**Crystals that contain chromium: calculated density and mean nearest-neighbour distance**

Below are 7 crystals that contain chromium. Their density and mean nearest-neighbour distance come from MACE-MPA-0 calculations carried out in MACE. The mean atomic mass needs no calculation beyond the formula itself.

```
crystal              mean atomic mass (u)  density (g/cm³)  mean nearest-neighbour distance (Å)
CrFe2CoNi8 (P4/mmm)                 57.68             8.58                               2.5008
CrP (P6_3/mmc)                      41.48             4.45                               2.2699
CrCuS2 (R-3m)                       44.92             4.00                               2.2197
CaLa2CrO6 (R-3)                     46.59             5.71                               2.0715
CrAl2N3 (Pmmn)                      24.66             4.81                               2.0180
NbCrO4 (I4_1md)                     34.82             5.09                               1.9685
CrNi2B3 (Amm2)                      33.64             6.91                               1.9510
```

Of all entries, CrFe2CoNi8 has the largest mean nearest-neighbour distance (2.5008 Å) and CrNi2B3 has the smallest (1.9510 Å). The mean atomic mass and the mean nearest-neighbour distance tend to rise together: a higher mean atomic mass usually means a larger mean nearest-neighbour distance. For CaLa2CrO6 and CrP, the mean atomic mass is 46.59 u and 41.48 u, and the mean nearest-neighbour distance is 2.0715 Å and 2.2699 Å. Here the crystal with the higher mean atomic mass has the smaller mean nearest-neighbour distance, against the tendency.